### Table of Young's modulus, elastic constant C12 and transverse speed of sound for crystals that contain ruthenium

For 13 crystals that contain ruthenium, we calculated the Young's modulus, elastic constant C12 and transverse speed of sound with MACE-MPA-0, using MACE. The results are collected in the table below.

```
crystal             Young's modulus (GPa)  C12 (GPa)  transverse speed of sound (km/s)
Ta3AlRu2 (P4/mmm)                     204     147.11                               2.4
NiRu2 (P-62m)                         335     209.44                               3.4
Co2PtRu2Si10 (R3m)                     56     134.13                               1.8
Ti2FeRu (P4/mmm)                      263      80.91                               3.7
CoNi2Ru2Si10 (R3m)                     72     136.58                               2.2
CaRu2PbO6 (P4/mmm)                    124     147.14                               2.5
NiCu2Ru (R3m)                         192     134.16                               2.7
Al2CoRu (P4mm)                        287     119.36                               4.1
Ta3RuC2 (P6_3/mmc)                    321     169.17                               3.0
LaYRu6B4 (P6/mmm)                     179     148.90                               2.8
FeRu (P4/nmm)                         311      81.09                               3.5
RuWGe2 (Heusler)                      115     159.05                               1.8
HfTaNbRu3 (P4mm)                      122     128.00                               1.9
```

The Young's modulus ranges from 56 GPa for Co2PtRu2Si10 to 335 GPa for NiRu2. In most cases, the crystal with the higher Young's modulus also has the higher transverse speed of sound. An example that does not fit is NiRu2, whose Young's modulus (335 GPa) is higher than that of Al2CoRu (287 GPa), although its transverse speed of sound (3.4 km/s) is lower than that of Al2CoRu (4.1 km/s). The tendency also fails for Ta3RuC2 and Ti2FeRu. Although the Young's modulus of Ta3RuC2 (321 GPa) is higher than that of Ti2FeRu (263 GPa), the transverse speed of sound of Ta3RuC2 (3.0 km/s) is lower than that of Ti2FeRu (3.7 km/s).